Computed mean nearest-neighbour distance and formation energy for crystals that contain niobium

The table below lists the mean nearest-neighbour distance and formation energy of 10 crystals that contain niobium. All values were calculated with r2SCAN in GPAW 26.7.0.

```
crystal            mean nearest-neighbour distance (Å)  formation energy (eV/atom)
TiNb2Mo3N6 (P3m1)                                2.172                       -0.89
Hf3Nb5C2N6 (Amm2)                                2.199                       -1.33
NbW3 (Cu3Au type)                                2.876                        0.54
TaNbP2 (Pmmn)                                    2.509                       -0.65
TaNbP2 (P-6m2)                                   2.539                       -1.07
Ti3Nb3C4 (P-3m1)                                 2.134                       -0.66
Zr2Ti3Nb (P-6m2)                                 2.805                        0.11
TaNbAs2 (R-3m)                                   2.621                       -0.20
NbP (WC type)                                    2.544                       -1.11
NbVN2 (Pmm2)                                     2.134                       -1.27
```

Of the crystals in the table, NbW3 had the highest formation energy, at 0.54 eV/atom, and Hf3Nb5C2N6 the lowest, at -1.33 eV/atom. In most cases, a higher formation energy was accompanied by a larger mean nearest-neighbour distance. A comparison of Ti3Nb3C4 and NbP gave a contrary result: Ti3Nb3C4 had a higher formation energy (-0.66 eV/atom, against -1.11 eV/atom for NbP), but its mean nearest-neighbour distance was smaller (2.134 Å, against 2.544 Å). Separating the 3 crystals that contain nitrogen from the others gave a mean formation energy of -1.16 eV/atom for the former and -0.43 eV/atom for the latter.